Below are outward shift of the neighbours and defect formation energy of 10 phosphorus vacancies. None of the values is measured. They were computed in VASP 6.6.1 with PBEsol.

```
crystal  crystal structure                                               defect  mean outward shift of neighbours (Å)  defect formation energy (eV)
Al2PN                 P3m1                          P vacancy, cell of 35 atoms                                -0.204                         1.364
YZnCuP2               P3m1  P vacancy (next to 1 Cu and 3 Zn), cell of 29 atoms                                -0.235                         2.635
NbP2                  C2/m            P vacancy (4-fold site), cell of 35 atoms                                -0.193                         3.228
GaAlP2                  Cm            P vacancy (site 2 of 6), cell of 35 atoms                                -0.157                         3.490
AlGaPN                Pmm2                          P vacancy, cell of 31 atoms                                -0.233                         1.281
NiP3                  Im-3                          P vacancy, cell of 31 atoms                                -0.022                         1.323
Ga3AsP2                 Cm            P vacancy (site 1 of 4), cell of 23 atoms                                -0.163                         2.839
In3AsP2               Pmm2            P vacancy (site 1 of 3), cell of 23 atoms                                -0.256                         2.302
Ga2InP3             Cmc2_1            P vacancy (site 3 of 3), cell of 23 atoms                                -0.117                         3.132
Ga4As3P              P-43m                          P vacancy, cell of 31 atoms                                -0.205                         3.488
```

Knowing the outward shift of the neighbours of a crystal here says little about its defect formation energy.

The defects carry no charge. The energies assume atoms are exchanged with the pure elements.